Calculations with PBEsol+SOC in VASP provided the maximum atomic spin moment and maximum atomic orbital moment of the 8 point defects in crystals that contain gallium collected in the following table. The crystal structures used in these calculations had previously been relaxed with r2SCAN.

```
crystal     crystal structure                                      defect  max. spin moment of an atom (μB)  max. orbital moment of an atom (μB)
GaSb              zinc blende                  Mn-doped, cell of 32 atoms                              3.85                                0.041
AlGaPN                 Pmn2_1                                      25% Mn                              3.35                                0.001
GaN               zinc blende                                    12.5% Cr                              2.65                                0.038
GaCuSe2                 I-42d                  Ti-doped, cell of 32 atoms                              0.75                                0.024
Ga4CdO7                  C2/c                  Hg-doped, cell of 24 atoms                              0.34                                0.035
Sc3Al4GaN8                 Cm  Al vacancy (site 1 of 4), cell of 31 atoms                              0.27                                0.000
Zn2GaNO2               Cmc2_1                  Cd-doped, cell of 36 atoms                              0.22                                0.006
GaP               zinc blende                                    6.25% Se                              0.20                                0.000
```

As a rule, though with some deviations, the crystals whose maximum atomic orbital moment is larger are also those whose maximum atomic spin moment is larger. Hg-doped Ga4CdO7 and AlGaPN with 25% Mn do not follow the tendency. The maximum atomic orbital moment is 0.035 μB for Hg-doped Ga4CdO7 and 0.001 μB for AlGaPN with 25% Mn, so larger for Hg-doped Ga4CdO7, while the maximum atomic spin moment of Hg-doped Ga4CdO7 (0.34 μB) is smaller than that of AlGaPN with 25% Mn (3.35 μB). The values of the maximum atomic spin moment span the interval between 0.20 μB, found for GaP with 6.25% Se, and 3.85 μB, found for Mn-doped GaSb.